Maximum shift of a host atom, defect formation energy and gap between filled and empty levels of magnesium interstitials

Here we consider 8 magnesium interstitials and report their maximum shift of a host atom, defect formation energy and gap between filled and empty levels, which were calculated at the PBEsol level with VASP 6.6.1.

```
crystal     crystal structure                                                                        defect  max. shift of a host atom (Å)  defect formation energy (eV)  gap between filled and empty levels (eV)
RbMgH3       cubic perovskite                                             Mg interstitial, cell of 41 atoms                            1.2                           4.9                                       0.5
Mg3SeS2                 I-4m2                                             Mg interstitial, cell of 31 atoms                            0.5                           2.9                                       0.6
MgSe                 wurtzite                                             Mg interstitial, cell of 37 atoms                            0.2                           2.5                                       0.6
Mg2AsI                   P3m1                                             Mg interstitial, cell of 37 atoms                            0.3                           2.2                                       0.0
MgZn2Se3                 P3m1                                             Mg interstitial, cell of 25 atoms                            2.4                           1.6                                       0.0
MgCd2SeS2                  Cm  Mg interstitial, −2.4% biaxial strain in the (11-20) plane, cell of 25 atoms                            1.7                           1.4                                       0.7
MgZnSeS                  P3m1                                             Mg interstitial, cell of 49 atoms                            2.6                           1.1                                       0.0
Mg2Zn2SeS3               P3m1                                             Mg interstitial, cell of 33 atoms                            2.8                           1.1                                       0.6
```

The defect formation energy and the maximum shift of a host atom broadly move in opposite directions: where the defect formation energy is higher, the maximum shift of a host atom is usually smaller. Not every pair follows this pattern. Although the Mg interstitial in RbMgH3 has a higher defect formation energy than the Mg interstitial in MgSe, 4.9 eV versus 2.5 eV, its maximum shift of a host atom of 1.2 Å is larger than that of the Mg interstitial in MgSe, which is 0.2 Å. If we separate the 3 crystals that contain zinc from the rest, their mean maximum shift of a host atom is 2.6 Å, against 0.8 Å for the others. At one end of the range stands the Mg interstitial in Mg2Zn2SeS3, with a maximum shift of a host atom of 2.8 Å, and at the other the Mg interstitial in MgSe, with 0.2 Å. The defects considered here are neutral, and their energies refer to atoms exchanged with the pure elements.